Calculated elastic constant C11, density of states near the Fermi level and elastic constant C12 of crystals that contain platinum

Below are calculated elastic constant C11, density of states near the Fermi level and elastic constant C12 for 9 crystals that contain platinum. The values come from r2SCAN calculations run in the unnamed code.

```
crystal	C11 (GPa)	DOS within 0.2 eV of the Fermi level (states/eV per atom)	C12 (GPa)
Pt2RhIr (P3m1)	480.09	1.401	211
NbPt3 (Cu3Au type)	362.10	1.292	222
PtSn2 (fluorite)	150.88	0.316	85
CuAgPt (half-Heusler)	175.15	0.306	117
Ga2Pt (antifluorite)	154.01	0.355	124
Al3CoNiPt (P4mm)	278.19	0.437	131
PdPtGe (I-4m2)	219.70	0.272	169
AlCuPt2 (I-4m2)	241.15	0.345	204
LaPt2 (cubic Laves)	223.76	0.353	123
```

Pt2RhIr marks the upper end of the density of states near the Fermi level range with 1.401 states/eV per atom, and PdPtGe the lower end with 0.272 states/eV per atom. Where the density of states near the Fermi level is higher, the elastic constant C11 is usually higher too. Compare PtSn2 and PdPtGe: density of states near the Fermi level 0.316 states/eV per atom and 0.272 states/eV per atom, elastic constant C11 150.88 GPa and 219.70 GPa. Despite the higher density of states near the Fermi level, PtSn2 has the lower elastic constant C11. Ga2Pt versus AlCuPt2 is a further counterexample: the density of states near the Fermi level is higher for Ga2Pt (0.355 states/eV per atom against 0.345 states/eV per atom), whereas the elastic constant C11 is lower for Ga2Pt (154.01 GPa against 241.15 GPa).